Results for crystals that contain zinc: effective electron mass and mean nearest-neighbour distance

For 8 crystals that contain zinc, the effective electron mass and mean nearest-neighbour distance were computed at the r2SCAN level with VASP 6.6.1. The table gives the results.

```json
[
  {"crystal": "Mg3ZnSe4", "structure": "R-3m", "electron mass (mₑ)": 0.282, "mean nearest-neighbour distance (Å)": 2.7063},
  {"crystal": "ZnCd4Se2S3", "structure": "R3m", "electron mass (mₑ)": 0.130, "mean nearest-neighbour distance (Å)": 2.5286},
  {"crystal": "MgZn2SeS2", "structure": "P3m1", "electron mass (mₑ)": 0.192, "mean nearest-neighbour distance (Å)": 2.3810},
  {"crystal": "Mg3Zn4HgS8", "structure": "R3m", "electron mass (mₑ)": 0.201, "mean nearest-neighbour distance (Å)": 2.3674},
  {"crystal": "ZnSiCl6", "structure": "P-3", "electron mass (mₑ)": 1.404, "mean nearest-neighbour distance (Å)": 2.2470},
  {"crystal": "MgZnIn4O8", "structure": "F-43m", "electron mass (mₑ)": 0.237, "mean nearest-neighbour distance (Å)": 2.0723},
  {"crystal": "Zn3CdO4", "structure": "R3m", "electron mass (mₑ)": 0.124, "mean nearest-neighbour distance (Å)": 1.9870},
  {"crystal": "MgZn2O3", "structure": "Cm", "electron mass (mₑ)": 0.261, "mean nearest-neighbour distance (Å)": 1.9688}
]
```

At the top of the mean nearest-neighbour distance range stands Mg3ZnSe4 with 2.7063 Å. At the bottom stands MgZn2O3 with 1.9688 Å. Sorting the crystals by mean nearest-neighbour distance gives no recognizable pattern in the effective electron mass.